Worked example: minimum direct gap and mean nearest-neighbour distance of crystals that contain fluorine

The values in the table are not measured but calculated: minimum direct gap and mean nearest-neighbour distance for 12 crystals that contain fluorine, obtained with PBE+D4 in CP2K. The mean atomic mass is taken from the formula, not computed in the calculations.

| crystal | minimum direct gap (eV) | mean nearest-neighbour distance (Å) | mean atomic mass (u) |
|---|---|---|---|
| CaF2 (fluorite) | 7.4 | 2.39 | 26.0 |
| KMgF3 (cubic perovskite) | 7.2 | 2.20 | 24.1 |
| BaLiF3 (cubic perovskite) | 6.6 | 2.18 | 40.3 |
| CaF2 (Pmc2_1) | 6.5 | 2.29 | 26.0 |
| KF (rock salt) | 6.1 | 2.70 | 29.0 |
| CaF2 (P4/mmm) | 5.6 | 2.41 | 26.0 |
| CsNaF2 (R-3m) | 5.4 | 2.64 | 48.5 |
| ZnF2 (rutile) | 3.5 | 2.05 | 34.5 |
| BaCdCl2F2 (R-3m) | 3.0 | 2.51 | 59.8 |
| Sr2NF (R-3m) | 1.6 | 2.63 | 52.1 |
| SrZnPF (P4/nmm) | 0.9 | 2.48 | 50.7 |
| SrZnAsF (P4/nmm) | 0.7 | 2.54 | 61.7 |

Of the crystals in the table, CaF2 (fluorite) has the largest minimum direct gap, 7.4 eV, and SrZnAsF the smallest, 0.7 eV. If we order the crystals by mean atomic mass, the minimum direct gap mostly falls along the list. Check BaLiF3 and CaF2 (P4/mmm) for yourself. BaLiF3 has the higher mean atomic mass (40.3 u, against 26.0 u for CaF2 (P4/mmm)), yet its minimum direct gap (6.6 eV) is larger than that of CaF2 (P4/mmm) (5.6 eV). Splitting the table helps: the 3 crystals that contain strontium average 1.1 eV in minimum direct gap, while the others average 5.7 eV.